# Films that contain lanthanum: work function, mean nearest-neighbour distance and surface energy

Below are the work function, mean nearest-neighbour distance and surface energy of 9 films that contain lanthanum. The values come from PBE calculations done in Quantum ESPRESSO, not from measurement.

| crystal | crystal structure | film | work function (eV) | mean nearest-neighbour distance (Å) | surface energy (J/m²) |
|---|---|---|---|---|---|
| LaTe(001) | rock salt | 19.5 Å | 2.866 | 3.1871 | 0.364 |
| LaScSi(100) | I4/mmm | 6.5 Å | 3.191 | 2.9177 | 1.168 |
| LaIn3(111) | Cu3Au type | 11.1 Å | 3.561 | 3.3243 | 0.687 |
| LaAs(001) | rock salt | 9.3 Å | 3.668 | 3.0430 | 0.560 |
| LaPd2Si2(100) | I4/mmm | 6.5 Å | 3.874 | 2.5825 | 1.343 |
| LaAl4(100) | I4/mmm | 4.3 Å | 4.079 | 2.8013 | 0.987 |
| LaIr2Si2(100) | I4/mmm | 6.2 Å | 4.114 | 2.5311 | 1.735 |
| LaZn2InAs(100) | P4/nmm | 4.7 Å | 4.119 | 2.7987 | 0.511 |
| LaRu2P2(101) | I4/mmm | 3.8 Å | 4.368 | 2.4307 | 1.504 |

At the top of the range in surface energy sits LaIr2Si2(100) with 1.735 J/m², and at the bottom LaTe(001) with 0.364 J/m². In most cases, the crystal with the larger mean nearest-neighbour distance has the lower surface energy. Compare LaScSi(100) and LaZn2InAs(100): LaScSi(100) has a larger mean nearest-neighbour distance, 2.9177 Å against 2.7987 Å, and still its surface energy of 1.168 J/m² is higher than the 0.511 J/m² of LaZn2InAs(100). The 3 crystals that contain silicon have a mean surface energy of 1.415 J/m², the others one of 0.769 J/m².